**Crystals that contain lead: mean nearest-neighbour distance and density**

Calculations with PBE in Quantum ESPRESSO supplied the mean nearest-neighbour distance and density for the 9 crystals that contain lead listed here. The mean atomic mass in the table is not a result of the calculations. It follows directly from the chemical formula.

| crystal | mean nearest-neighbour distance (Å) | density (g/cm³) | mean atomic mass (u) |
|---|---|---|---|
| K2Na2Pb2PN3 (Fmm2) | 2.5034 | 4.233 | 61.2 |
| SrHfNbPbO6 (F-43m) | 2.2097 | 7.901 | 66.2 |
| TiNbPb2O6 (Pmm2) | 2.1199 | 8.255 | 65.1 |
| BaSn2PbO6 (I-42m) | 2.2215 | 7.840 | 67.8 |
| LiPb2IO6 (Fm-3m) | 2.1215 | 8.091 | 64.4 |
| MoPbH2O6 (R-3) | 1.5679 | 6.870 | 40.1 |
| YPb3 (Cu3Au type) | 3.4608 | 10.063 | 177.6 |
| Sc2Zn4CoPb4 (Pmm2) | 2.8226 | 8.934 | 112.7 |
| Si14GePb (P-42m) | 2.3970 | 3.229 | 42.1 |

Read row by row, the table suggests that the mean atomic mass mostly follows the density upward. One departure from the rule concerns TiNbPb2O6 and BaSn2PbO6. Although TiNbPb2O6 has the higher density (8.255 g/cm³, compared with 7.840 g/cm³), its mean atomic mass of 65.1 u is lower than the 67.8 u of BaSn2PbO6. With a volume per atom of 14.4 Å³, against 13.1 Å³ for TiNbPb2O6, the atoms of BaSn2PbO6 are spread out enough to make it the less dense of the two, even though they are heavier. The density ranges from 3.229 g/cm³ for Si14GePb to 10.063 g/cm³ for YPb3.